Here are 14 crystals that contain germanium, each with its shear modulus, elastic constant C11 and mean nearest-neighbour distance as calculated using SevenNet-0 in SevenNet.

| crystal | structure | shear modulus (GPa) | C11 (GPa) | mean nearest-neighbour distance (Å) |
|---|---|---|---|---|
| SiGeSnPb | P-4m2 | 13.4 | 68.0 | 2.679 |
| InFe2Co4Ge | R-3m | 43.3 | 261.0 | 2.433 |
| Cu2Ge | antifluorite | 11.0 | 108.1 | 2.453 |
| V6GeSn | Pm-3 | 48.4 | 220.3 | 2.398 |
| Mg2ZrGeO6 | R3 | 69.9 | 270.8 | 1.986 |
| LaFeGe | P-62m | 15.7 | 57.9 | 2.729 |
| BaIn2AuGe | I4mm | 8.2 | 47.0 | 2.911 |
| Mg4SiGeO8 | I-4 | 40.5 | 119.0 | 1.792 |
| CdGeAs2 | I-42d | 12.1 | 60.9 | 2.536 |
| ThOs2Ge2 | I4/mmm | 23.6 | 185.7 | 2.643 |
| MgFeGe | P-62m | 34.0 | 123.9 | 2.541 |
| Si14GeSn | R3 | 20.5 | 89.2 | 2.377 |
| GeO2 | rutile | 115.0 | 256.7 | 1.900 |
| SrGeO3 | cubic perovskite | 108.6 | 279.2 | 2.089 |

Of all the crystals here, BaIn2AuGe has the largest mean nearest-neighbour distance, at 2.911 Å, and Mg4SiGeO8 the smallest mean nearest-neighbour distance, at 1.792 Å. As a loose trend, the mean nearest-neighbour distance is smaller in those crystals whose shear modulus is higher.

The comparison of LaFeGe with Cu2Ge goes against the trend. With 15.7 GPa to 11.0 GPa, LaFeGe has the higher shear modulus, but with 2.729 Å to 2.453 Å, its mean nearest-neighbour distance is the larger of the two. SrGeO3 and Mg4SiGeO8 break the pattern too: SrGeO3 has the higher shear modulus (108.6 GPa against 40.5 GPa), yet its mean nearest-neighbour distance, at 2.089 Å, is larger than that of Mg4SiGeO8 (1.792 Å).